## Crystals of space group C2: minimum direct gaps

The table contains 7 crystals of space group C2 together with their minimum direct gaps, which were calculated with MS2 in VASP. The crystal structures used here had been relaxed beforehand with PBE. The column with the mean atomic mass was added from the formulas and was not an output of the calculations.

\begin{tabular}{lrr}
\hline
crystal & mean atomic mass (u) & minimum direct gap (eV) \\
\hline
YScSi2O7 & 27 & 5.235 \\
YAlSi2O7 & 26 & 5.173 \\
LuYSi2O7 & 39 & 5.082 \\
LaYSi2O7 & 36 & 5.058 \\
LaYNb2O8 & 45 & 3.967 \\
LaLuNb2O8 & 52 & 3.904 \\
In4SeS5 & 70 & 0.591 \\
\hline
\end{tabular}

When the crystals were compared, those with a larger minimum direct gap mostly had a lower mean atomic mass. An exception to this was YScSi2O7: its minimum direct gap (5.235 eV) was larger than that of YAlSi2O7 (5.173 eV), but its mean atomic mass (27 u) was higher than that of YAlSi2O7 (26 u).

Of all the crystals in the table, YScSi2O7 had the largest minimum direct gap (5.235 eV), and In4SeS5 had the smallest minimum direct gap (0.591 eV). Averaged over the 4 crystals that contain silicon, the minimum direct gap was 5.137 eV. For the other crystals it was 2.821 eV.

It should be kept in mind that calculations of this kind cannot tell whether every one of these crystals can be made. Some have only been proposed on paper.